The values in this table come from r2SCAN calculations in VASP 6.6.1 and cover the maximum atomic spin moments of 9 crystals of four elements. The crystal structures come from a prior relaxation with PBE+U. The mean atomic mass column derives from the formula of each crystal, not from the calculations.

| crystal | mean atomic mass (u) | max. spin moment of an atom (μB) |
|---|---|---|
| Li2CoS2O8 (P2_1/c) | 20.38 | 2.74 |
| BaCr2Co2O8 (R-3) | 37.48 | 1.88 |
| Cs2TiMn3F12 (R-3m) | 39.25 | 4.60 |
| RbNaNiO2 (C2/m) | 39.83 | 1.38 |
| CsCoAsO4 (Pna2_1) | 47.25 | 2.65 |
| KBa2Fe3O6 (Fmmm) | 48.11 | 3.52 |
| VZn2BiO6 (P-1) | 48.67 | 0.00 |
| ZrTa2NiO8 (P2) | 53.32 | 1.71 |
| Ba3FeRu2O9 (P6_3/mmc) | 54.26 | 4.03 |

- Cs2TiMn3F12 has the largest maximum atomic spin moment in the table, at 4.60 μB, and VZn2BiO6 the smallest, at 0.00 μB.
- The maximum atomic spin moment does not follow the mean atomic mass in any clear way here.
- The mean atomic mass hardly separates Cs2TiMn3F12 (39.25 u) from RbNaNiO2 (39.83 u), while the maximum atomic spin moment does: 4.60 μB against 1.38 μB.